### Table of mean nearest-neighbour distance and effective electron mass, single layers that contain sulfur

Below are the mean nearest-neighbour distance and effective electron mass of 6 single layers that contain sulfur, each obtained from a WC calculation in SIESTA 5.4.2.

| crystal | mean nearest-neighbour distance (Å) | electron mass (mₑ) |
|---|---|---|
| W2TeS3 | 2.4622 | 0.5 |
| Mo2TeS3 | 2.4560 | 0.6 |
| TiSn3S8 | 2.5314 | 0.4 |
| MgSnSeS | 2.5655 | 0.2 |
| HfSn3S8 | 2.5753 | 0.3 |
| ZrSn3S8 | 2.5809 | 0.3 |

Where the mean nearest-neighbour distance is larger, the effective electron mass is usually smaller. Compare ZrSn3S8 and MgSnSeS: mean nearest-neighbour distance 2.5809 Å against 2.5655 Å, effective electron mass 0.3 mₑ against 0.2 mₑ. Despite the larger mean nearest-neighbour distance, ZrSn3S8 has the larger effective electron mass. Range of the effective electron mass: from 0.2 mₑ for MgSnSeS to 0.6 mₑ for Mo2TeS3.